**Calculated values of minimum direct gap, electron affinity and ionisation energy for films with (11-20) faces**

Here we gather the calculated minimum direct gap, electron affinity and ionisation energy of 9 films with (11-20) faces. Every value was obtained with PBE0@PBE using GPAW. Before these calculations, the crystal structures had been relaxed with a different method, namely PBEsol.

```json
[
  {"crystal": "NaNbO3(11-20)", "crystal structure": "R3c", "film": "11.0 Å", "minimum direct gap (eV)": 5.1, "electron affinity (eV)": 2.94, "ionisation energy (eV)": 8.05},
  {"crystal": "Cd2SeS(11-20)", "crystal structure": "P3m1", "film": "6.3 Å", "minimum direct gap (eV)": 3.5, "electron affinity (eV)": 3.46, "ionisation energy (eV)": 6.92},
  {"crystal": "GaAlN2(11-20)", "crystal structure": "P3m1", "film": "6.3 Å", "minimum direct gap (eV)": 4.3, "electron affinity (eV)": 2.86, "ionisation energy (eV)": 7.12},
  {"crystal": "GaIn2P3(11-20)", "crystal structure": "P3m1", "film": "6.1 Å", "minimum direct gap (eV)": 2.2, "electron affinity (eV)": 4.19, "ionisation energy (eV)": 6.03},
  {"crystal": "In2AsP(11-20)", "crystal structure": "P3m1", "film": "6.3 Å", "minimum direct gap (eV)": 2.6, "electron affinity (eV)": 3.69, "ionisation energy (eV)": 6.05},
  {"crystal": "AlGa2N3(11-20)", "crystal structure": "P3m1", "film": "6.3 Å", "minimum direct gap (eV)": 3.9, "electron affinity (eV)": 3.21, "ionisation energy (eV)": 7.09},
  {"crystal": "AlInAs2(11-20)", "crystal structure": "R3m", "film": "6.2 Å", "minimum direct gap (eV)": 1.8, "electron affinity (eV)": 4.28, "ionisation energy (eV)": 5.85},
  {"crystal": "YAlN2(11-20)", "crystal structure": "P3m1", "film": "6.9 Å", "minimum direct gap (eV)": 3.6, "electron affinity (eV)": 1.51, "ionisation energy (eV)": 5.09},
  {"crystal": "Be2CdHgS4(11-20)", "crystal structure": "P3m1", "film": "7.5 Å", "minimum direct gap (eV)": 3.5, "electron affinity (eV)": 3.33, "ionisation energy (eV)": 6.83}
]
```

The ionisation energy ranges from 5.09 eV for YAlN2(11-20) up to 8.05 eV for NaNbO3(11-20), so these two crystals mark the lowest and the highest ionisation energy in the table. Crystals with a higher ionisation energy tend to have a larger minimum direct gap as well, although this is a tendency rather than a strict rule. Compare In2AsP(11-20) with YAlN2(11-20): In2AsP(11-20) has the higher ionisation energy, 6.05 eV against 5.09 eV, while its minimum direct gap of 2.6 eV is smaller than the 3.6 eV of YAlN2(11-20).